The following table collects band gap and effective hole mass for 12 crystals that contain magnesium. These are calculated values, obtained with LDA using FLEUR MaX-R8.1. These calculations start from structures that had been relaxed with PBEsol, not with the method used for the values themselves. The mean atomic mass follows from the formula alone, so it is not among the calculated results.

| crystal | structure | band gap (eV) | hole mass (mₑ) | mean atomic mass (u) |
|---|---|---|---|---|
| MgZn2CdO4 | Amm2 | 0.676 | 0.48 | 41 |
| MgCd2S3 | P3m1 | 1.363 | 0.37 | 58 |
| NaLaMg4Bi4 | P2/m | 0.499 | 0.29 | 110 |
| Mg5ZnSe6 | Cmmm | 0.542 | 0.47 | 55 |
| MgPbSeS | R3m | 0.658 | 0.28 | 86 |
| MgZnSe2 | P3m1 | 1.457 | 0.32 | 62 |
| MgZn2CdS4 | P3m1 | 1.481 | 0.49 | 49 |
| MgHgS2 | P3m1 | 0.630 | 0.27 | 72 |
| MgO | rock salt | 4.622 | 0.85 | 20 |
| Mg3CdS4 | P-43m | 2.497 | 0.56 | 39 |
| MgZnO2 | R-3m | 2.605 | 1.08 | 30 |
| MgSc4ZnO8 | F-43m | 3.505 | 1.07 | 28 |

There is a tendency in the table for the effective hole mass to be smaller where the mean atomic mass is higher. The tendency is not without exceptions. Compare NaLaMg4Bi4 with MgHgS2: the mean atomic mass of NaLaMg4Bi4, 110 u, is higher than the 72 u of MgHgS2, and yet the effective hole mass of NaLaMg4Bi4, 0.29 mₑ, is larger than that of MgHgS2, 0.27 mₑ.

It is worth remembering that LDA usually gives band gaps smaller than those found by measurement.